**Table of outward shift of the neighbours and maximum shift of a host atom for point defects in crystals that contain arsenic**

The following entries cover 17 point defects in crystals that contain arsenic. Their outward shift of the neighbours and maximum shift of a host atom are calculated values, obtained with PBE in VASP.

```json
[
  {"crystal": "Al2In3As5", "crystal structure": "Cm", "defect": "As vacancy (site 1 of 5), cell of 29 atoms", "mean outward shift of neighbours (Å)": -0.27, "max. shift of a host atom (Å)": 0.52},
  {"crystal": "Al2In5As7", "crystal structure": "R3m", "defect": "As vacancy (site 1 of 7), cell of 41 atoms", "mean outward shift of neighbours (Å)": -0.27, "max. shift of a host atom (Å)": 0.45},
  {"crystal": "Ga2SbAs", "crystal structure": "P3m1", "defect": "As vacancy (site 1 of 3), cell of 35 atoms", "mean outward shift of neighbours (Å)": -0.19, "max. shift of a host atom (Å)": 0.53},
  {"crystal": "Al2SbAs", "crystal structure": "Cm", "defect": "Al vacancy (site 5 of 6), cell of 23 atoms", "mean outward shift of neighbours (Å)": -0.19, "max. shift of a host atom (Å)": 0.34},
  {"crystal": "In3AsP2", "crystal structure": "I-4m2", "defect": "P vacancy, cell of 29 atoms", "mean outward shift of neighbours (Å)": -0.18, "max. shift of a host atom (Å)": 0.39},
  {"crystal": "Al4SbAs2P", "crystal structure": "Pm", "defect": "As vacancy (site 2 of 2), cell of 31 atoms", "mean outward shift of neighbours (Å)": -0.12, "max. shift of a host atom (Å)": 0.87},
  {"crystal": "TaAsO5", "crystal structure": "Pnma", "defect": "As-on-Ta antisite, cell of 28 atoms", "mean outward shift of neighbours (Å)": -0.09, "max. shift of a host atom (Å)": 0.35},
  {"crystal": "In6As5P", "crystal structure": "P3m1", "defect": "P-on-As antisite (site 2 of 5), cell of 36 atoms", "mean outward shift of neighbours (Å)": -0.07, "max. shift of a host atom (Å)": 0.07},
  {"crystal": "GaIn2As2P", "crystal structure": "P3m1", "defect": "P-on-Ga antisite, cell of 24 atoms", "mean outward shift of neighbours (Å)": -0.03, "max. shift of a host atom (Å)": 0.18},
  {"crystal": "Al3As2P", "crystal structure": "P3m1", "defect": "Al vacancy (site 1 of 6), cell of 35 atoms", "mean outward shift of neighbours (Å)": -0.01, "max. shift of a host atom (Å)": 0.24},
  {"crystal": "Ga2InAs3", "crystal structure": "P3m1", "defect": "Ga-on-As antisite (next to 3 Ga and 1 In), cell of 24 atoms", "mean outward shift of neighbours (Å)": 0.02, "max. shift of a host atom (Å)": 0.07},
  {"crystal": "Ga4AsP3", "crystal structure": "R-3m", "defect": "Ga-on-P antisite, cell of 32 atoms", "mean outward shift of neighbours (Å)": 0.10, "max. shift of a host atom (Å)": 0.11},
  {"crystal": "In6SbAs4P", "crystal structure": "Pm", "defect": "In-on-As antisite (site 4 of 4), cell of 24 atoms", "mean outward shift of neighbours (Å)": 0.13, "max. shift of a host atom (Å)": 0.15},
  {"crystal": "Ga2AsP", "crystal structure": "R3m", "defect": "As-on-Ga antisite (next to 3 As and 1 P), cell of 28 atoms", "mean outward shift of neighbours (Å)": 0.13, "max. shift of a host atom (Å)": 0.23},
  {"crystal": "In4As3P", "crystal structure": "P3m1", "defect": "In-on-As antisite (site 1 of 3), cell of 32 atoms", "mean outward shift of neighbours (Å)": 0.13, "max. shift of a host atom (Å)": 0.18},
  {"crystal": "Al2AsP", "crystal structure": "R3m", "defect": "As-on-Al antisite (next to 1 As and 3 P), cell of 28 atoms", "mean outward shift of neighbours (Å)": 0.14, "max. shift of a host atom (Å)": 0.16},
  {"crystal": "Al4AsP3", "crystal structure": "R3m", "defect": "Al-on-P antisite (site 2 of 3), cell of 32 atoms", "mean outward shift of neighbours (Å)": 0.15, "max. shift of a host atom (Å)": 0.20}
]
```

There is a general tendency for the outward shift of the neighbours to be smaller in crystals with a larger maximum shift of a host atom. One exception is the Al-on-P antisite in Al4AsP3: its maximum shift of a host atom of 0.20 Å is larger than the 0.07 Å of the P-on-As antisite in In6As5P, but its outward shift of the neighbours, 0.15 Å, is larger than that of the P-on-As antisite in In6As5P, -0.07 Å.